Listed below are 14 crystals that contain oxygen with their density, mean nearest-neighbour distance and band gap, as calculated with r2SCAN+rVV10 in the unnamed code.

| crystal | density (g/cm³) | mean nearest-neighbour distance (Å) | band gap (eV) |
|---|---|---|---|
| CO2 (R-3c) | 1.8 | 1.1601 | 7.29 |
| ScPO4 (I4_1/amd) | 3.7 | 1.6383 | 5.24 |
| La2ScInO6 (C2/m) | 6.5 | 2.1407 | 4.70 |
| H5C4SNO4 (P-1) | 1.9 | 1.2064 | 3.90 |
| HfSnO4 (I4_1/a) | 8.9 | 2.0015 | 3.85 |
| Ta2O5 (Cmmm) | 7.6 | 1.9301 | 2.69 |
| HfSn3O8 (I-42m) | 8.1 | 2.0107 | 2.53 |
| RbKNb2O6 (I4mm) | 5.1 | 2.0974 | 1.97 |
| SnO2 (rutile) | 7.0 | 2.0517 | 1.82 |
| SnO2 (P4_2/nmc) | 7.4 | 2.0179 | 1.72 |
| ZnO (wurtzite) | 5.8 | 1.9644 | 1.19 |
| Zn2CdO3 (Cmc2_1) | 6.2 | 1.9981 | 0.63 |
| ZnCd5O6 (P31m) | 6.6 | 2.0898 | 0.18 |
| Sc3O (P6_322) | 3.5 | 2.2393 | 0.00 |

Between the mean nearest-neighbour distance and the density, the table revealed no consistent tendency.